### A computational survey of formation energies in crystals that contain ruthenium

The formation energies of 18 crystals that contain ruthenium were determined by r2SCAN calculations in GPAW 26.7.0 and are presented below. The mean atomic mass requires no calculation and is obtained from the chemical formula.

```
crystal	mean atomic mass (u)	formation energy (eV/atom)
Ti2Al2RhRu3 (P4/mmm)	69	-0.858
Ta2Nb2RuMoN6 (P-6)	69	-0.714
TiRu2Sn (Heusler)	92	-0.654
Ti2CoRuSb2 (R3m)	83	-0.595
HfNbRu4Si4 (P4/mmm)	79	-0.589
Ru5Si4Ge (R-3m)	69	-0.534
LaYRu6B4 (P6/mmm)	73	-0.458
TiTa4Ru5 (P4/mmm)	128	-0.442
ZrRu2 (P6_3/mmc)	98	-0.411
Ta4Ru3Os (C2)	152	-0.263
Ru4Si3Pb (R3)	87	-0.225
MgRuP2 (R3m)	47	-0.189
CdRuP2 (R3m)	69	-0.015
TaRuCN (P-6)	77	0.015
CoNi2RhRu (Cm)	76	0.094
Ru5Mo3 (R32)	99	0.121
RuSi (zinc blende)	65	0.246
Ru4SiPb3 (R3)	132	0.267
```

Within this table, no clear relation between the formation energy and the mean atomic mass is apparent. Crystals that contain titanium, 4 in number, show a mean formation energy of -0.637 eV/atom, whereas the others show a mean of -0.190 eV/atom.